### Calculated net spin moment per atom, work function and density of states near the Fermi level for films with (100) faces

For this table I ran CP2K with LDA on 19 films with (100) faces and took their net spin moment per atom, work function and density of states near the Fermi level from the output. The crystal structures I started from were relaxed with PBEsol.

```
crystal          crystal structure                    film  net moment per atom (μB)  work function (eV)  DOS within 0.2 eV of the Fermi level (states/eV per atom)
FeCo(100)                     Cmmm                   7.0 Å                     2.267               3.694                                                      1.092
CaMn2Ge2(100)               I4/mmm                   7.9 Å                     0.968               3.885                                                      0.685
CaCo2P2(100)                I4/mmm                   3.8 Å                     0.000               4.170                                                      0.916
MgMnGe(100)                 P4/nmm                   7.7 Å                     0.834               4.243                                                      0.750
MgMn2ZnGe2(100)                  –  8 Å, Zn at the surface                     0.870               4.296                                                      0.660
NaFe2Sb2(100)               I4/mmm                   3.5 Å                     1.023               4.346                                                      0.556
MnGaNi2(100)                I4/mmm                   5.6 Å                     1.075               4.460                                                      0.654
Mn2CuSn(100)                  Ama2                   4.3 Å                     1.861               4.508                                                      1.006
MnAlGe(100)                 P4/nmm                   5.8 Å                     0.866               4.553                                                      0.845
ZrCoNiSi2(100)               I-4m2                   3.7 Å                     0.000               4.572                                                      0.665
MgMn2GaGe2(100)                  –  8 Å, Ga at the surface                     0.878               4.579                                                      0.539
VAl3(100)                   I4/mmm                   7.5 Å                     0.123               4.620                                                      0.677
MgMn2InGe2(100)                  –  8 Å, In at the surface                     0.885               4.640                                                      0.590
AlFe2B2(100)                  Cmmm                   5.8 Å                     0.583               4.831                                                      0.824
Ni2Ag3(100)                   C2/m                   3.8 Å                     0.203               4.853                                                      1.275
FeNi(100)                     C2/m                   4.1 Å                     1.784               4.870                                                      1.181
Cr2SbAs(100)                Pmn2_1                   3.6 Å                     1.377               4.996                                                      0.545
CrO2(100)                 P4_2/mnm                   4.4 Å                     0.667               6.008                                                      0.373
VO2(100)                    rutile                   9.1 Å                     0.331               6.144                                                      0.440
```

The net spin moment per atom of AlFe2B2(100) is 0.583 μB and that of FeNi(100) is 1.784 μB, even though their work functions are nearly equal (4.831 eV and 4.870 eV). There is no pattern I can make out linking work function to net spin moment per atom for these crystals. The 4 crystals that contain iron have a mean net spin moment per atom of 1.414 μB. For the others it is 0.729 μB.